The table lists the density, maximum atomic spin moment and mean nearest-neighbour distance of 7 crystals that contain platinum, calculated with PBEsol in VASP 6.6.1. The formula alone sets the mean atomic mass, so this column is not a calculated result.

| crystal | structure | density (g/cm³) | max. spin moment of an atom (μB) | mean atomic mass (u) | mean nearest-neighbour distance (Å) |
|---|---|---|---|---|---|
| Mn6NiPt | P4/mmm | 11.04 | 1.300 | 73 | 2.448 |
| Co7Pt | Fmm2 | 11.43 | 1.664 | 76 | 2.460 |
| MnFeNi5Pt | Pmmm | 10.90 | 3.299 | 75 | 2.474 |
| Mn3Ni7PdPt | Pmmm | 10.40 | 3.288 | 73 | 2.489 |
| MnFe2Ni5Pt2 | P4mm | 11.90 | 3.210 | 85 | 2.501 |
| Co4CuPdPt2 | P2/m | 13.23 | 1.801 | 99 | 2.575 |
| Al2NiPt5 | I4/mmm | 16.12 | 0.288 | 136 | 2.693 |

In general, where the mean nearest-neighbour distance is larger, the mean atomic mass is higher too. The trend fails for Mn3Ni7PdPt against Co7Pt: Mn3Ni7PdPt leads in mean nearest-neighbour distance (2.489 Å against 2.460 Å), but its mean atomic mass is lower (73 u against 76 u). The mean nearest-neighbour distance ranges from 2.448 Å for Mn6NiPt up to 2.693 Å for Al2NiPt5.